The table lists mean nearest-neighbour distance, refractive index at 193 nm, maximum zone-centre phonon frequency without LO shift and extinction coefficient at 193 nm for 6 crystals of two elements, all calculated with HSE06 in VASP.

\begin{tabular}{lrrrrr}
\hline
crystal & structure & mean nearest-neighbour distance (Å) & refractive index at 193 nm & max. phonon at Γ, no LO shift (cm⁻¹) & extinction coefficient at 193 nm \\
\hline
MgSe & rock salt & 2.7281 & 3.011 & 182.6 & 2.83 \\
BeO & P4\_2/mnm & 1.6128 & 1.720 & 1000.1 & 0.00 \\
BP & zinc blende & 1.9566 & 4.726 & 843.1 & 1.32 \\
BAs & zinc blende & 2.0656 & 4.863 & 720.5 & 2.35 \\
CaF2 & fluorite & 2.3716 & 1.487 & 318.7 & 0.00 \\
MgO & rock salt & 2.0995 & 1.883 & 399.6 & 0.00 \\
\hline
\end{tabular}

Crystals with a higher extinction coefficient at 193 nm tend to have a higher refractive index at 193 nm as well, though not in every case. Not every pair follows the tendency. The extinction coefficient at 193 nm of MgSe is higher than that of BP (2.83 versus 1.32), while its refractive index at 193 nm of 3.011 is lower than the 4.726 of BP. Of all entries, BAs comes out with the highest refractive index at 193 nm (4.863) and CaF2 with the lowest refractive index at 193 nm (1.487).